**Results for crystals of space group P4/mmm: density and volume per atom**

Calculations with PBE in the unnamed plane-wave code give the density and volume per atom listed below for 12 crystals of space group P4/mmm. The mean atomic mass follows from the chemical formula alone and is not a result of the calculations.

| crystal | density (g/cm³) | volume per atom (Å³) | mean atomic mass (u) |
|---|---|---|---|
| MoPbS4 | 3.97 | 30.1 | 71.90 |
| Sc2GaN2 | 2.31 | 26.9 | 37.53 |
| Zn3Bi2 | 8.38 | 24.3 | 122.82 |
| PdRuGe3 | 6.02 | 23.5 | 85.08 |
| BeCd2S3 | 4.04 | 22.6 | 55.00 |
| ScGa4 | 5.27 | 20.4 | 64.77 |
| Ga5InP6 | 4.99 | 18.0 | 54.11 |
| NaPdC | 4.75 | 16.5 | 47.14 |
| TaRu | 14.63 | 16.0 | 141.01 |
| Mo5Si2 | 8.04 | 15.8 | 76.56 |
| MnSnO4 | 5.29 | 12.4 | 39.61 |
| CoRu3Si4 | 8.02 | 12.3 | 59.31 |

The density broadly follows the mean atomic mass: where the mean atomic mass is higher, the density is mostly higher too. An exception is found in MoPbS4 and MnSnO4: although the mean atomic mass of MoPbS4 is higher (71.90 u against 39.61 u), its density is lower than that of MnSnO4 (3.97 g/cm³ against 5.29 g/cm³). Although its atoms are heavier, MoPbS4 is the less dense of the two. The reason is that they take up more room, with a volume per atom of 30.1 Å³ against 12.4 Å³ for MnSnO4. The density ranges from 2.31 g/cm³ for Sc2GaN2 to 14.63 g/cm³ for TaRu.